The table lists the surface energy and work function of 15 films with (111) faces, all calculated with PBEsol in Quantum ESPRESSO.

| crystal | crystal structure | film | surface energy (J/m²) | work function (eV) |
|---|---|---|---|---|
| NiAs2(111) | fluorite | 16.7 Å | 0.7 | 4.9 |
| LiZn(111) | Fd-3m | 10.5 Å | 0.7 | 2.8 |
| Al3Ag(111) | Cu3Au type | 11.6 Å | 0.8 | 4.0 |
| Ge(111) | Pm-3m | 4.6 Å | 0.8 | 3.7 |
| ZnAu3(111) | Cu3Au type | 11.6 Å | 1.0 | 5.1 |
| ZnAg3(111) | Cu3Au type | 6.9 Å | 1.0 | 4.6 |
| PdSb2(111) | Pa-3 | 11.2 Å | 1.0 | 4.4 |
| MgAg3(111) | Cu3Au type | 9.4 Å | 1.0 | 4.4 |
| NiAu3(111) | Cu3Au type | 9.2 Å | 1.2 | 5.4 |
| CdPt3(111) | Cu3Au type | 9.2 Å | 1.5 | 5.1 |
| Rh2P(111) | antifluorite | 9.5 Å | 1.9 | 4.6 |
| Co(111) | fcc | 16.0 Å | 2.5 | 5.2 |
| Nb(111) | bcc | 13.2 Å | 2.7 | 3.9 |
| Ta(111) | bcc | 13.3 Å | 3.0 | 3.9 |
| W(111) | Pm-3n | 8.4 Å | 3.9 | 4.5 |

No clear relation between the surface energy and the work function appears in this table. The largest work function belongs to NiAu3(111) (5.4 eV) and the smallest to LiZn(111) (2.8 eV).